Computed elastic constant C11, shear modulus and Debye temperature, crystals with the antifluorite structure

Listed below are 17 crystals with the antifluorite structure with their elastic constant C11, shear modulus and Debye temperature. All values were calculated with r2SCAN, using GPAW 26.7.0.

```
crystal  C11 (GPa)  shear modulus (GPa)  elastic Debye temperature (K)
Rh2As          366                 71.2                         357.70
Be2Ge          152                 62.2                         563.04
Al2Co          206                 54.8                         488.64
Mg2Si          129                 51.3                         598.59
Al2Ir          205                 44.6                         307.24
Al2Ru          194                 43.7                         381.53
Al2Pt          189                 43.6                         302.87
Rh2Bi          192                 36.2                         219.43
Li2Se           69                 27.9                         391.61
Ca2Si           89                 27.4                         394.33
Cu2Ge          131                 23.0                         241.51
Zn2Ge           93                 21.4                         236.11
Mg2Pd          101                 20.8                         272.52
Sr2Si           71                 19.8                         253.03
Ga2Au          103                 19.0                         175.73
Cd2Ge           73                 14.2                         166.67
Ba2Si           51                 11.9                         165.24
```

Crystals with a higher Debye temperature mostly have a higher shear modulus as well. Ca2Si and Al2Ir are an exception. The Debye temperature of Ca2Si, 394.33 K, exceeds that of Al2Ir, 307.24 K, yet the shear modulus of Ca2Si is lower: 27.4 GPa against 44.6 GPa. Along Mg2Si 598.59 K, Ca2Si 394.33 K, Sr2Si 253.03 K, Ba2Si 165.24 K only one element changes, moving down its group. Each step lowers the Debye temperature.